# Calculated band gap and electron affinity for films that contain germanium

The table below gives the band gap and electron affinity of 13 films that contain germanium, calculated with LAK in VASP 6.6.1. The structures used here had already been relaxed with another method, r2SCAN.

| crystal | crystal structure | film | band gap (eV) | electron affinity (eV) |
|---|---|---|---|---|
| HfGeO4(010) | Cmmm | 13.3 Å | 2.193 | 5.54 |
| Ge2SnTe2Se(11-20) | P3m1 | 4.2 Å | 1.062 | 3.84 |
| TiGeO4(010) | Cmmm | 13.0 Å | 1.897 | 6.27 |
| Ge2SnO6(001) | C2/c | 5.3 Å | 1.822 | 5.45 |
| GeO2(100) | rutile | 4.4 Å | 3.404 | 5.65 |
| MgGeO3(001) | Pnma | 5.0 Å | 2.898 | 3.62 |
| Si2Ge3Sn(010) | Imm2 | 12.1 Å, H-capped | 1.091 | 3.21 |
| GeSnTeSe(11-20) | R3m | 4.2 Å | 1.074 | 3.77 |
| Mg2Ge(311) | antifluorite | 17.3 Å | 0.180 | 3.64 |
| Si5Ge(100) | Imm2 | 5.8 Å, H-capped | 2.040 | 3.01 |
| ZrGeO4(001) | I4_1/a | 10.5 Å | 4.673 | 3.21 |
| GeTe(11-20) | R3m | 10.4 Å | 0.776 | 4.03 |
| BaGeO3(001) | P2_12_12_1 | 12.8 Å | 4.082 | 1.39 |

For this set of crystals, band gap and electron affinity appear to be unrelated. Of all the crystals listed, TiGeO4(010) has the largest electron affinity (6.27 eV) and BaGeO3(001) the smallest (1.39 eV).